# Values of effective electron mass, formation energy and maximum zone-centre phonon frequency without LO shift in a set of crystals of two elements

Below are PBE values of effective electron mass, formation energy and maximum zone-centre phonon frequency without LO shift for 11 crystals of two elements, all calculated with GPAW.

| crystal | structure | electron mass (mₑ) | formation energy (eV/atom) | max. phonon at Γ, no LO shift (cm⁻¹) |
|---|---|---|---|---|
| ZrO2 | fluorite | 0.811 | −3.38 | 554.8 |
| TiO2 | fluorite | 0.755 | −2.73 | 561.9 |
| VF2 | rutile | 0.570 | −2.44 | 456.0 |
| ScN | P6_3/mmc | 0.385 | −1.81 | 498.4 |
| MgS | P6_3mc | 0.261 | −1.44 | 389.2 |
| ZnS | zinc blende | 0.169 | −0.82 | 264.3 |
| FeS2 | Pnnm | 1.520 | −0.53 | 456.2 |
| CdSb2 | Pna2_1 | 0.114 | −0.03 | 173.8 |
| Ge3N4 | P6_3/m | 0.235 | 0.01 | 904.8 |
| Ge3N4 | I-43d | 0.197 | 0.07 | 827.5 |
| SnC | zinc blende | 0.064 | 0.74 | 540.6 |

The values of maximum zone-centre phonon frequency without LO shift scatter without a clear dependence on effective electron mass. Grouping the crystals by whether they contain nitrogen gives a mean maximum zone-centre phonon frequency without LO shift of 743.6 cm⁻¹ for the 3 that do and 424.6 cm⁻¹ for the others. CdSb2 sits at the bottom of the maximum zone-centre phonon frequency without LO shift range with 173.8 cm⁻¹, and Ge3N4 (P6_3/m) at the top with 904.8 cm⁻¹.